### Crystals that contain magnesium: mean nearest-neighbour distance and band gap

Below are the mean nearest-neighbour distance and band gap of 15 crystals that contain magnesium. They were calculated with PW91. The program was VASP 6.6.1.

```
crystal	structure	mean nearest-neighbour distance (Å)	band gap (eV)
Li2Mg	cubic Laves	2.927	0.00
LiMg2Ag	Heusler	2.890	0.00
MgAg	CsCl type	2.886	0.00
MgPbSe2	R-3m	2.874	0.79
Mg2Si	antifluorite	2.754	0.24
MgAu4Ge	P-6m2	2.746	0.00
MgRu2	cubic Laves	2.721	0.00
Mg2SeS	F-43m	2.503	2.71
Mg2SeS	Ima2	2.499	2.69
Mg2SeS	R3m	2.497	2.64
MgIn2O4	spinel	2.094	1.86
MgB2	P6/mmm	2.017	0.00
MgGa2O4	spinel	1.999	3.13
MgAl2O4	spinel	1.939	5.19
MgSiO3	C2/c	1.709	4.61
```

As a rule, a larger band gap goes with a smaller mean nearest-neighbour distance in this table. Compare MgPbSe2 with MgB2. The band gap is larger for MgPbSe2 (0.79 eV against 0.00 eV). The mean nearest-neighbour distance is larger for MgPbSe2 (2.874 Å against 2.017 Å). This runs against the tendency. The mean band gap is 3.70 eV for the 4 crystals that contain oxygen. It is 0.82 eV for all other crystals.

With PW91, calculated band gaps usually fall below the measured values.